### Calculated effective electron mass, density and formation energy for crystals that contain silicon

This data set contains 21 crystals that contain silicon. For each, VASP with r2SCAN provides the calculated effective electron mass, density and formation energy.

```
crystal                electron mass (mₑ)  density (g/cm³)  formation energy (eV/atom)
NbRhSi (half-Heusler)                0.20              7.3                      -0.737
Cu4SiGeS6 (P1)                       0.23              4.2                      -0.494
Si11Ge5 (Pm)                         0.27              3.3                       0.024
SiGeSn2O8 (C2/m)                     0.27              6.3                      -2.058
Si3SnC4 (Amm2)                       0.29              4.5                       0.028
Si2BP (I-42d)                        0.30              2.7                      -0.205
Si2Ge3SnC6 (Cm)                      0.31              5.3                       0.221
Si3Ge3N8 (R-3m)                      0.37              5.4                      -0.643
HfSiS4 (I4_1/amd)                    0.37              4.5                      -1.170
Si5SnC6 (P31m)                       0.38              4.1                      -0.145
MgZnSiO4 (C2/m)                      0.38              4.1                      -2.606
SiGeO4 (Pmn2_1)                      0.40              5.3                      -2.356
SnSiO4 (P-3m1)                       0.50              2.7                      -2.020
SiGeO4 (P-3m1)                       0.50              2.4                      -2.310
NaAlSiO4 (P6_3)                      0.51              2.4                      -2.986
Si5SnN8 (Pm)                         0.53              3.9                      -0.981
SiGeO4 (P312)                        0.58              2.8                      -2.378
SiGeO4 (Pc)                          0.59              3.0                      -2.404
Si3GeO8 (Fmm2)                       0.62              2.2                      -2.691
HfSiO4 (Imm2)                        0.65              3.2                      -3.299
ZrHf2SiO8 (Cmmm)                     1.05              7.4                      -3.504
```

In most cases, a crystal whose effective electron mass is larger has a lower formation energy. The tendency does not hold for Si5SnC6 and SiGeSn2O8. Although Si5SnC6 has a larger effective electron mass (0.38 mₑ, against 0.27 mₑ for SiGeSn2O8), its formation energy of -0.145 eV/atom is higher than the -2.058 eV/atom of SiGeSn2O8. At 1.05 mₑ, the effective electron mass of ZrHf2SiO8 is the largest in the table. NbRhSi sits at the other end with 0.20 mₑ.